### Point defects in crystals that contain gallium: maximum shift of a host atom, defect formation energy and outward shift of the neighbours

Here are 11 point defects in crystals that contain gallium. We calculated their maximum shift of a host atom, defect formation energy and outward shift of the neighbours with MACE-MPA-0, using MACE.

| crystal | crystal structure | defect | max. shift of a host atom (Å) | defect formation energy (eV) | mean outward shift of neighbours (Å) |
|---|---|---|---|---|---|
| Al2GaIn2As5 | R3m | Al-on-As antisite (next to 4 In), cell of 30 atoms | 0.043 | 1.603 | 0.00 |
| Al5GaAs4P2 | Cm | As-on-P antisite, cell of 36 atoms | 0.075 | 0.265 | 0.07 |
| Al2GaP3 | P3m1 | Ga-on-P antisite (next to 1 Al and 3 Ga), cell of 24 atoms | 0.128 | 1.803 | 0.05 |
| Al3Ga2P5 | Cm | Ga vacancy (site 1 of 2), cell of 29 atoms | 0.139 | 2.838 | −0.12 |
| Zn3Ga2Se6 | R3 | Ga vacancy (site 2 of 2), cell of 43 atoms | 0.156 | 3.595 | −0.12 |
| GaInP2 | Pm | Ga vacancy (site 3 of 3), cell of 23 atoms | 0.191 | 2.888 | −0.14 |
| AlGaO3 | Cm | O vacancy (site 2 of 6), cell of 29 atoms | 0.226 | 6.971 | −0.02 |
| Ga2NiS4 | – | Ga vacancy, sheet, cell of 27 atoms | 0.362 | 2.362 | −0.21 |
| Sr2GaIn2Pb | P3m1 | Pb vacancy, cell of 23 atoms | 0.448 | 0.940 | −0.45 |
| Ga2SeS | – | Se-on-Ga antisite (next to 1 Ga, 1 S and 2 Se), sheet, cell of 36 atoms | 0.509 | 2.843 | 0.22 |
| Ga4BSb2As3 | R3m | As vacancy (site 1 of 3), cell of 39 atoms | 2.609 | 1.698 | −0.66 |

Sort by the maximum shift of a host atom and look at the defect formation energy. It jumps around. No clear relation. Average the defect formation energy over the 3 crystals that contain arsenic. You get 1.189 eV. Over the rest, 3.030 eV.

We treat neutral defects only. Atoms are exchanged with the pure elements when we compute the energies.